Values of minimum direct gap, effective hole mass and effective electron mass in a set of crystals that contain lutetium

For 6 crystals that contain lutetium, the minimum direct gap, effective hole mass and effective electron mass were calculated with LAK using VASP 6.6.1, and the results are collected below. The structures had been relaxed with r2SCAN before these calculations.

| crystal | structure | minimum direct gap (eV) | hole mass (mₑ) | electron mass (mₑ) |
|---|---|---|---|---|
| Lu2YScO6 | R3 | 4.70 | 1.3 | 0.6 |
| Lu2TaNbO8 | P2 | 4.24 | 1.8 | 4.0 |
| LaLuTaNbO8 | P2 | 4.30 | 2.0 | 2.9 |
| LaLuSc2O6 | P-3m1 | 3.61 | 2.1 | 0.9 |
| La2LuAl3O9 | Cmmm | 4.32 | 0.9 | 0.5 |
| LaLuY2O6 | Pm | 4.65 | 1.2 | 1.2 |

Values of minimum direct gap range from 3.61 eV for LaLuSc2O6 to 4.70 eV for Lu2YScO6. A larger effective hole mass mostly goes with a smaller minimum direct gap, though not in every case. Lu2YScO6 runs against this trend: its effective hole mass is larger than that of La2LuAl3O9 (1.3 mₑ against 0.9 mₑ), yet its minimum direct gap is larger (4.70 eV against 4.32 eV).